The table lists the density of states near the Fermi level and net spin moment per atom of 9 films that contain iron, which we calculate with r2SCAN in the unnamed code. These calculations start from structures that we relax beforehand with PBEsol.

```
crystal        crystal structure                    film  DOS within 0.2 eV of the Fermi level (states/eV per atom)  net moment per atom (μB)
FeSn(10-10)               P6/mmm                  16.5 Å                                                      0.608                       1.2
Fe2Ni(010)                  Immm                   8.4 Å                                                      0.759                       2.2
MnFe2Co(110)              P4/mmm                   5.9 Å                                                      0.754                       2.7
FeGe(001)                  P2_13                   4.6 Å                                                      0.637                       1.2
FeNi3(111)                     –  8 Å, Ni at the surface                                                      0.540                       1.3
AlFe2Co(110)                   –  8 Å, Co at the surface                                                      0.784                       1.7
Fe3Pt(111)                     –  8 Å, Pt at the surface                                                      1.100                       2.3
Fe3Ge2(11-20)              P-6m2                   7.9 Å                                                      0.672                       1.5
Fe3Sn(0001)                    –  8 Å, Sn at the surface                                                      0.807                       2.0
```

Sorting the rows by density of states near the Fermi level shows that the net spin moment per atom mostly grows along with it, so a higher density of states near the Fermi level tends to mean a larger net spin moment per atom. Fe3Sn(0001) and MnFe2Co(110) go against this tendency: Fe3Sn(0001) has the higher density of states near the Fermi level (0.807 states/eV per atom against 0.754 states/eV per atom), yet its net spin moment per atom is smaller, 2.0 μB against 2.7 μB. The density of states near the Fermi level is highest for Fe3Pt(111), at 1.100 states/eV per atom, and lowest for FeNi3(111), at 0.540 states/eV per atom.